## Volume per atom and density across crystals of three elements

The rows hold 11 crystals of three elements. Their volume per atom and density are calculated values, obtained with PET-OMat-S+D3(BJ) in UPET 0.3.1. The mean atomic mass is not a calculated result. It follows from the formula.

```
crystal             volume per atom (Å³)  mean atomic mass (u)  density (g/cm³)
GaInSb2 (R3m)                     31.923                107.02             5.57
Hf3TiO8 (P-43m)                   10.689                 59.28             9.21
BiSbSe3 (Cm)                      27.382                113.53             6.88
AlB5N6 (P-62m)                     9.418                 13.76             2.43
Al2InAs3 (I-4m2)                  24.529                 65.59             4.44
Cd6Se5S (P3m1)                    28.114                 91.78             5.42
MgAl2C2 (P-3m1)                   11.170                 20.46             3.04
BaSbCl (Cc)                       36.748                 98.18             4.44
SrMg2Sb2 (P-3m1)                  29.384                 75.95             4.29
AlBN2 (Cm)                         8.083                 16.45             3.38
MgTa2O6 (P4_2/mnm)                11.536                 53.58             7.71
```

No crystal in the table exceeds BaSbCl in volume per atom, at 36.748 Å³. None falls below AlBN2, at 8.083 Å³. Sort the rows by volume per atom, and the mean atomic mass mostly rises along with it. One exception is BaSbCl. Its volume per atom is larger than that of BiSbSe3, 36.748 Å³ against 27.382 Å³. Yet its mean atomic mass is lower, 98.18 u against 113.53 u. The crystals that contain antimony, 4 of them, have a mean volume per atom of 31.359 Å³. For those that do not, it is 14.791 Å³.